### Crystals of two elements and their calculated volume per atom, density of states near the Fermi level and density

The following table gives calculated values of volume per atom, density of states near the Fermi level and density for 6 crystals of two elements. The calculations were carried out in Quantum ESPRESSO 7.5 at the PBE level.

```
crystal  structure  volume per atom (Å³)  DOS within 0.2 eV of the Fermi level (states/eV per atom)  density (g/cm³)
TlPb2       P6/mmm                32.008                                                       0.54            10.70
Pb4P        I4/mmm                28.983                                                       0.44             9.85
Ta4Ge3        C2/m                17.940                                                       0.65            12.45
CoCu2         C2/m                11.649                                                       0.95             8.84
FeCo7         Cmm2                10.941                                                       0.87             8.89
V3B2        P4/mbm                 9.877                                                       0.36             5.87
```

- As a rule, though not without exceptions, the crystals with a larger volume per atom are also those with a higher density.
- One pair that departs from this trend is TlPb2 and Ta4Ge3. Although the volume per atom of TlPb2 is larger (32.008 Å³ compared with 17.940 Å³), its density of 10.70 g/cm³ is lower than the 12.45 g/cm³ found for Ta4Ge3.
- The density of each crystal equals its mean atomic mass divided by its volume per atom, and with u and Å³ as units, the factor 1.6605 turns this into g/cm³.